The following table covers 9 crystals of space group Imm2. Their mean nearest-neighbour distance and density of states near the Fermi level are not measured values but results of PBEsol calculations that I carried out with the unnamed code. The column of mean atomic masses is derived from the formulas alone.

| crystal | mean atomic mass (u) | mean nearest-neighbour distance (Å) | DOS within 0.2 eV of the Fermi level (states/eV per atom) |
|---|---|---|---|
| HfAu7Pt | 195 | 2.795 | 0.49 |
| TiTaNbC3 | 60 | 2.182 | 0.32 |
| WMo3C4 | 65 | 2.181 | 0.19 |
| Ge5C | 63 | 2.155 | 0.08 |
| WMoN2 | 77 | 2.154 | 0.51 |
| KLaCrO3 | 46 | 2.095 | 0.39 |
| Zn2CuO3 | 40 | 1.944 | 0.60 |
| SiC | 20 | 1.803 | 0.21 |
| GaB2PN2 | 25 | 1.602 | 0.12 |

The density of states near the Fermi level does not follow the mean atomic mass in any evident way here. The density of states near the Fermi level is highest for Zn2CuO3 and lowest for Ge5C, with values of 0.60 states/eV per atom and 0.08 states/eV per atom.